# Calculated mean nearest-neighbour distance and c-axis product of resistivity and mean free path of crystals of space group I4/mmm

This table covers 18 crystals of space group I4/mmm. For each it gives mean nearest-neighbour distance and c-axis product of resistivity and mean free path, as calculated with r2SCAN using the unnamed plane-wave code.

```
crystal   mean nearest-neighbour distance (Å)  c-axis product of resistivity and mean free path (×10⁻¹⁶ Ω m²)
V2Mo                                   2.6233                                                            6.16
AlCuPd2                                2.6192                                                            6.92
TiAl4Cu                                2.6336                                                            7.00
HfNi2Si2                               2.3712                                                            7.11
In                                     3.2142                                                            7.11
ZrNi2Si2                               2.3808                                                            7.13
AlCuPt2                                2.6377                                                            7.53
Nb2Mo                                  2.7765                                                            8.25
AgAu2                                  2.8506                                                            8.97
Ti2Mo                                  2.6920                                                            9.70
InAu2                                  2.8209                                                            9.90
Au2Pd                                  2.8013                                                           10.19
Hf2Mo                                  2.8391                                                           10.20
TaNi2Si2                               2.3376                                                           11.90
NbNi2Si2                               2.3425                                                           12.08
Au2Sn                                  2.7721                                                           14.83
Al4CuMo                                2.5810                                                           18.35
Al4CuW                                 2.5863                                                           18.45
```

In has the largest mean nearest-neighbour distance in the table, 3.2142 Å. TaNi2Si2 has the smallest mean nearest-neighbour distance, 2.3376 Å. No clear link between mean nearest-neighbour distance and c-axis product of resistivity and mean free path appears in these data. HfNi2Si2 and NbNi2Si2 have nearly the same mean nearest-neighbour distance, 2.3712 Å and 2.3425 Å. Their c-axis product of resistivity and mean free path differs clearly, 7.11 ×10⁻¹⁶ Ω m² against 12.08 ×10⁻¹⁶ Ω m².